Calculated minimum direct gaps of crystals that contain antimony

For 11 crystals that contain antimony, the minimum direct gaps were computed with HSE06@PBE using GPAW 26.7.0, and the results are given in the table. Before these calculations, all structures had been relaxed using PBE+D3(BJ). Values of the mean atomic mass come from the chemical formula alone and are not outputs of the calculations. It remains open, from calculations like these, whether each crystal can be made. Some of them exist only on paper.

```json
[
  {"crystal": "TaSbCl8", "structure": "P2", "minimum direct gap (eV)": 3.084, "mean atomic mass (u)": 59},
  {"crystal": "SbBr3", "structure": "C2/m", "minimum direct gap (eV)": 2.870, "mean atomic mass (u)": 90},
  {"crystal": "InSbI3Cl3", "structure": "P3", "minimum direct gap (eV)": 2.887, "mean atomic mass (u)": 90},
  {"crystal": "Sb2TeSeS", "structure": "P2/m", "minimum direct gap (eV)": 0.827, "mean atomic mass (u)": 96},
  {"crystal": "Sb2SeSI2", "structure": "Pmn2_1", "minimum direct gap (eV)": 2.140, "mean atomic mass (u)": 101},
  {"crystal": "BiSbSe3", "structure": "Pnma", "minimum direct gap (eV)": 1.250, "mean atomic mass (u)": 114},
  {"crystal": "BiSbSe2I2", "structure": "Pmc2_1", "minimum direct gap (eV)": 2.079, "mean atomic mass (u)": 124},
  {"crystal": "Bi2Sb2Te5S", "structure": "Pm", "minimum direct gap (eV)": 0.642, "mean atomic mass (u)": 133},
  {"crystal": "Bi3SbTe4Se2", "structure": "Pm", "minimum direct gap (eV)": 0.330, "mean atomic mass (u)": 142},
  {"crystal": "BiSbTe3", "structure": "P2_1/m", "minimum direct gap (eV)": 0.479, "mean atomic mass (u)": 143},
  {"crystal": "Bi3SbTe6", "structure": "Cm", "minimum direct gap (eV)": 0.431, "mean atomic mass (u)": 151}
]
```

- The largest minimum direct gap belongs to TaSbCl8 (3.084 eV), the smallest to Bi3SbTe4Se2 (0.330 eV).
- A larger minimum direct gap tends to go with a lower mean atomic mass, although the relation is not strict.
- The tendency does not hold for BiSbSe2I2 and Sb2TeSeS: BiSbSe2I2 has the larger minimum direct gap of the two, 2.079 eV against 0.827 eV, but its mean atomic mass, 124 u, is higher than that of Sb2TeSeS, 96 u.